**Point defects in crystals that contain vanadium: change in volume per atom, density of states near the Fermi level and distance to the site's neighbours**

The table below covers 9 point defects in crystals that contain vanadium. For each one it gives the change in volume per atom, density of states near the Fermi level and distance to the site's neighbours as I computed them with PBE in the unnamed plane-wave code.

```
crystal   crystal structure                      defect  change in volume (%)  DOS within 0.4 eV of the Fermi level (states/eV per atom)  mean distance to neighbours (Å)
TiVSiGe                Pmm2                      25% In                 4.259                                                      0.788                             2.84
NbVW2                  P2/m                    6.25% Re                −0.329                                                      0.736                             2.73
Ti6TaVC4                 Cm  Hf-doped, cell of 24 atoms                 1.732                                                      0.651                             2.23
Nb4V2C3                C2/m                     12.5% W                 0.371                                                      0.564                             2.12
NbV2C3                P-3m1                     12.5% W                 1.477                                                      0.493                             2.14
VSi2                 P6_422  As-doped, cell of 27 atoms                 0.825                                                      0.477                             2.62
TiV3O8                 P2/m                     12.5% P                14.797                                                      0.414                             2.27
V2AlO4             I4_1/amd  Fe-doped, cell of 28 atoms                 0.132                                                      0.397                             2.12
VAl3                 I4/mmm                    11.1% Ta                 1.010                                                      0.281                             2.80
```

As far as I can tell, the distance to the site's neighbours doesn't follow the density of states near the Fermi level here, in either direction. I get the highest density of states near the Fermi level for TiVSiGe with 25% In, 0.788 states/eV per atom, and the lowest density of states near the Fermi level for VAl3 with 11.1% Ta, 0.281 states/eV per atom.